### Point defects in crystals that contain chromium: calculated maximum atomic spin moment and density of states near the Fermi level

Listed below are 6 point defects in crystals that contain chromium together with their maximum atomic spin moment and density of states near the Fermi level. These values were obtained from AM05 calculations in SIESTA 5.4.2. All crystal structures had been relaxed with PBEsol before the present calculations were made.

| crystal | crystal structure | defect | max. spin moment of an atom (μB) | DOS within 0.4 eV of the Fermi level (states/eV per atom) |
|---|---|---|---|---|
| TaCr3Ag2S8 | R-3m | Ag-on-S antisite (next to 1 Ag and 3 Cr), cell of 28 atoms | 2.8 | 0.3 |
| Mg6ZnCrO8 | P4/mmm | Li interstitial, cell of 33 atoms | 3.4 | 0.1 |
| Cr3Pt | Pm-3n | Pt vacancy, cell of 31 atoms | 0.0 | 1.3 |
| CrAl2FeCo4 | R-3m | 25% Cd | 2.7 | 0.8 |
| Cr3Se4 | P-1 | Se vacancy (4-fold site), cell of 27 atoms | 3.4 | 0.5 |
| CrSb2 | I4/mcm | Sb vacancy, cell of 23 atoms | 2.4 | 0.7 |

As a rule, though not without exceptions, the crystals with the larger maximum atomic spin moment are those with the lower density of states near the Fermi level. The tendency is not followed by CrAl2FeCo4 with 25% Cd and the Sb vacancy in CrSb2. Here CrAl2FeCo4 with 25% Cd has the larger maximum atomic spin moment, 2.7 μB compared with 2.4 μB, while its density of states near the Fermi level of 0.8 states/eV per atom is higher than the value of 0.7 states/eV per atom for the Sb vacancy in CrSb2.